# Volume per atom, minimum optical phonon frequency and maximum zone-centre phonon frequency without LO shift of crystals that contain oxygen

The following table gives the volume per atom, minimum optical phonon frequency and maximum zone-centre phonon frequency without LO shift for 6 crystals that contain oxygen. Every entry is the result of a PET-MAD-S 1.6 calculation performed with UPET.

| crystal | volume per atom (Å³) | min. optical phonon at Γ (cm⁻¹) | max. phonon at Γ, no LO shift (cm⁻¹) |
|---|---|---|---|
| MgZn2WO6 (I4/m) | 10.793 | −289.0 | 1005 |
| MgMoO4 (I4_1/a) | 10.911 | 90.3 | 855 |
| YAgSO (I-4m2) | 17.962 | −245.0 | 399 |
| PbZrO3 (Amm2) | 14.640 | −70.8 | 557 |
| Zr2N2O (I4/mmm) | 17.793 | 159.5 | 732 |
| In2WO6 (P4_2/mnm) | 12.293 | 68.5 | 849 |

The volume per atom ranges from 10.793 Å³ for MgZn2WO6 to 17.962 Å³ for YAgSO. By and large, maximum zone-centre phonon frequency without LO shift and volume per atom run against each other in this table. Consider Zr2N2O and PbZrO3. The maximum zone-centre phonon frequency without LO shift is 732 cm⁻¹ for Zr2N2O and 557 cm⁻¹ for PbZrO3, so Zr2N2O has the higher maximum zone-centre phonon frequency without LO shift. Its volume per atom, however, is larger: 17.793 Å³, as against 14.640 Å³. I list imaginary phonon frequencies as negative numbers in the table. Any such value shows that the crystal, as given here, is not a stable structure.